For a first look at crystals of space group P4_2/mmc that contain palladium, the table shows the lattice parameter c and volume per atom of 7 of them, as calculated with r2SCAN in VASP. The mean atomic mass is worked out from the formula, not from the calculations.

```
crystal  c (Å)  volume per atom (Å³)  mean atomic mass (u)
TlAuPd2  6.115                  17.5                153.55
InAuPd2  6.058                  16.8                131.16
MgAuPd2  6.075                  15.9                108.53
GaAuPd2  5.745                  15.5                119.88
PdS      6.163                  18.8                 69.24
PdO      5.371                  12.5                 61.21
PdSe     6.482                  21.9                 92.70
```

There is a tendency here: a larger lattice parameter c usually goes along with a larger volume per atom. Here is one case that does not fit: the lattice parameter c is 6.075 Å for MgAuPd2 and 6.058 Å for InAuPd2, while the volume per atom is 15.9 Å³ for MgAuPd2 and 16.8 Å³ for InAuPd2, so MgAuPd2 has the smaller volume per atom of the two. For PdO 5.371 Å, PdS 6.163 Å, PdSe 6.482 Å, where one element moves down its group and the rest stays the same, the lattice parameter c grows from each crystal to the next. The largest lattice parameter c belongs to PdSe (6.482 Å), and the smallest to PdO (5.371 Å).